**Computed maximum zone-centre phonon frequency without LO shift, bulk modulus, density and mean nearest-neighbour distance for a set of crystals that contain oxygen**

The following values of maximum zone-centre phonon frequency without LO shift, bulk modulus, density and mean nearest-neighbour distance for 13 crystals that contain oxygen are calculated, not measured. The calculations used MACE-MPA-0 as implemented in MACE.

| crystal | structure | max. phonon at Γ, no LO shift (cm⁻¹) | bulk modulus (GPa) | density (g/cm³) | mean nearest-neighbour distance (Å) |
|---|---|---|---|---|---|
| K3PtO2 | P4_2/mnm | 536 | 28.87 | 4.167 | 2.33 |
| BaSrCuO3 | C2/m | 481 | 88.12 | 5.740 | 2.20 |
| In5CuO8 | F-43m | 545 | 110.24 | 6.552 | 2.15 |
| CdSnO3 | R32 | 600 | 138.24 | 6.933 | 2.13 |
| NaPd2O3 | R-3m | 470 | 49.51 | 5.165 | 2.12 |
| La2TiCuO6 | Fm-3m | 750 | 183.06 | 6.569 | 2.11 |
| Lu3Y3Ta2O14 | C2 | 871 | 140.97 | 7.826 | 2.09 |
| LuTaO4 | I-4m2 | 670 | 169.73 | 8.041 | 2.02 |
| Y2CrCoO6 | P-6m2 | 720 | 152.38 | 5.017 | 2.01 |
| Li8ZrSnO8 | Amm2 | 676 | 77.27 | 3.265 | 1.98 |
| Mg2Al3GaO8 | Cm | 780 | 170.77 | 3.756 | 1.92 |
| Sc2TiGeO7 | Cm | 858 | 136.87 | 3.689 | 1.85 |
| Al4SiO8 | C2/m | 897 | 187.01 | 3.441 | 1.78 |

In terms of bulk modulus, Al4SiO8 comes top with 187.01 GPa and K3PtO2 bottom with 28.87 GPa. On the whole, the bulk modulus tends to be higher where the maximum zone-centre phonon frequency without LO shift is higher. Sc2TiGeO7 and LuTaO4 run against this trend. The maximum zone-centre phonon frequency without LO shift of Sc2TiGeO7 is higher (858 cm⁻¹ versus 670 cm⁻¹), while its bulk modulus is lower (136.87 GPa versus 169.73 GPa). The same departure is seen for Lu3Y3Ta2O14 relative to La2TiCuO6, where Lu3Y3Ta2O14 has the higher maximum zone-centre phonon frequency without LO shift (871 cm⁻¹ against 750 cm⁻¹) and yet a bulk modulus that is lower (140.97 GPa versus 183.06 GPa). Although the maximum zone-centre phonon frequency without LO shift is nearly equal for LuTaO4 and Li8ZrSnO8 (670 cm⁻¹ against 676 cm⁻¹), their bulk modulus differs markedly: 169.73 GPa against 77.27 GPa. Some of the crystals here exist only on paper, and calculations of this sort cannot show which of them can be made.